Using VASP 6.6.1 at the LDA level, we calculated the mean nearest-neighbour distance, interlayer binding energy, layer spacing and band gap of 11 sheets that contain selenium. The values are listed below.

| crystal | form | mean nearest-neighbour distance (Å) | binding energy of the two layers (J/m²) | layer spacing (Å) | band gap (eV) |
|---|---|---|---|---|---|
| MoSe2 | parallel, Se over Mo | 2.51 | 0.211 | 6.3506 | 1.090 |
| ZrSeS | turned 180°, Se over Zr | 2.58 | 0.180 | 5.9199 | 0.423 |
| GaSe | turned 180°, Se over Se | 2.42 | 0.066 | 8.5456 | 1.758 |
| WSe2 | parallel, Se over Se | 2.51 | 0.080 | 7.1626 | 1.476 |
| PtSe2 | parallel, Se over Pt | 2.49 | 0.197 | 5.5508 | 0.618 |
| PbSe | parallel, Pb over Se | 2.77 | 0.129 | 5.1611 | 0.746 |
| Bi2Te2Se | turned 180°, Te over Se | 2.99 | 0.106 | 10.9527 | 0.448 |
| Sb2TeSe2 | parallel, Se over Se | 2.85 | 0.115 | 10.5274 | 0.553 |
| WSeS | turned 180°, S over a hollow | 2.43 | 0.154 | 6.3815 | 1.136 |
| NbSe2 | turned 180°, Se over Se | 2.58 | 0.158 | 6.7303 | 0.000 |
| NbSeS | turned 180°, Se over a hollow | 2.50 | 0.340 | 5.9074 | 0.000 |

NbSeS has the highest interlayer binding energy in the table, at 0.340 J/m², whereas the lowest interlayer binding energy belongs to GaSe, at 0.066 J/m². On the whole, the layer spacing is smaller where the interlayer binding energy is higher. Compare MoSe2 with PbSe: MoSe2 has the higher interlayer binding energy (0.211 J/m² against 0.129 J/m²) but the larger layer spacing (6.3506 Å against 5.1611 Å). Another pair that breaks the pattern is Bi2Te2Se and GaSe. Although Bi2Te2Se has the higher interlayer binding energy, at 0.106 J/m² compared with 0.066 J/m², its layer spacing of 10.9527 Å is larger than that of GaSe, which is 8.5456 Å. Averaged over the 3 crystals that contain sulfur, the interlayer binding energy is 0.225 J/m². The remaining crystals average 0.133 J/m².